Point defects in crystals that contain tungsten: gap between filled and empty levels and maximum atomic spin moment

The table lists gap between filled and empty levels and maximum atomic spin moment for 8 point defects in crystals that contain tungsten. All values were calculated with HSE06 in VASP. Structure relaxation was done in a separate step with PBE+D3(BJ).

```
crystal	crystal structure	defect	gap between filled and empty levels (eV)	max. spin moment of an atom (μB)
WMoSe3S	P3m1	Bi-doped, cell of 24 atoms	0.00	0.285
W2SeS3	P3m1	Fe-doped, +1% biaxial strain in the (0001) plane, cell of 24 atoms	0.02	2.968
WMoSeS3	P3m1	Mo vacancy, cell of 23 atoms	0.13	0.000
WMoTeS3	P3m1	Mo vacancy, cell of 23 atoms	0.21	0.200
W3MoSe8	Pmm2	6.25% Br	0.00	0.676
WSe2	P6_3/mmc	Cl-doped, +4.5% biaxial strain in the (0001) plane, cell of 24 atoms	0.00	0.395
W2Se3S	P3m1	Br-doped, cell of 24 atoms	0.00	0.299
WMoS4	P-6m2	Fe-doped, cell of 24 atoms	0.20	2.981
```

No clear tendency links the gap between filled and empty levels to the maximum atomic spin moment in these data. The mean gap between filled and empty levels is 0.11 eV for the 5 crystals that contain molybdenum and 0.01 eV for all others.